### Defect formation energy and maximum gap near the Fermi level of point defects in crystals that contain zirconium

We calculated the defect formation energy and maximum gap near the Fermi level of 9 point defects in crystals that contain zirconium with PBE in GPAW 26.7.0, and the results are listed below.

```json
[
  {"crystal": "ZrHfPtS6", "crystal structure": "–", "defect": "S-on-Pt antisite, sheet, cell of 36 atoms", "defect formation energy (eV)": 2.110, "max. gap near the Fermi level (eV)": 1.4},
  {"crystal": "ZrTiPb2O6", "crystal structure": "P4mm", "defect": "Pb vacancy, cell of 29 atoms", "defect formation energy (eV)": 3.858, "max. gap near the Fermi level (eV)": 1.8},
  {"crystal": "Zr2HfTiO8", "crystal structure": "I-4", "defect": "Cu interstitial, cell of 25 atoms", "defect formation energy (eV)": 4.357, "max. gap near the Fermi level (eV)": 2.1},
  {"crystal": "ZrTiO4", "crystal structure": "Pnc2", "defect": "Ti-on-Zr antisite, cell of 24 atoms", "defect formation energy (eV)": 1.499, "max. gap near the Fermi level (eV)": 2.8},
  {"crystal": "Zr2TeSeS2", "crystal structure": "–", "defect": "S vacancy (site 1 of 2), sheet, cell of 35 atoms", "defect formation energy (eV)": 3.159, "max. gap near the Fermi level (eV)": 0.5},
  {"crystal": "ZrO2", "crystal structure": "P4_2/mnm", "defect": "O vacancy, cell of 23 atoms", "defect formation energy (eV)": 6.735, "max. gap near the Fermi level (eV)": 2.6},
  {"crystal": "Zr3GeO8", "crystal structure": "I-42m", "defect": "Zr vacancy (4-fold site), cell of 23 atoms", "defect formation energy (eV)": 16.222, "max. gap near the Fermi level (eV)": 3.5},
  {"crystal": "ZrHfGe2O8", "crystal structure": "I-4", "defect": "Zr-on-Ge antisite (site 2 of 2), cell of 24 atoms", "defect formation energy (eV)": -4.903, "max. gap near the Fermi level (eV)": 3.9},
  {"crystal": "BaZrO3", "crystal structure": "cubic perovskite", "defect": "Ba-on-Zr antisite, cell of 40 atoms", "defect formation energy (eV)": 9.838, "max. gap near the Fermi level (eV)": 3.0}
]
```

In this table, the defect formation energy and the maximum gap near the Fermi level show no clear relation to each other. The maximum gap near the Fermi level ranges from 0.5 eV for the S vacancy in Zr2TeSeS2 up to 3.9 eV for the Zr-on-Ge antisite in ZrHfGe2O8. We treat the defects as neutral, with energies given for exchange of atoms with the pure elements.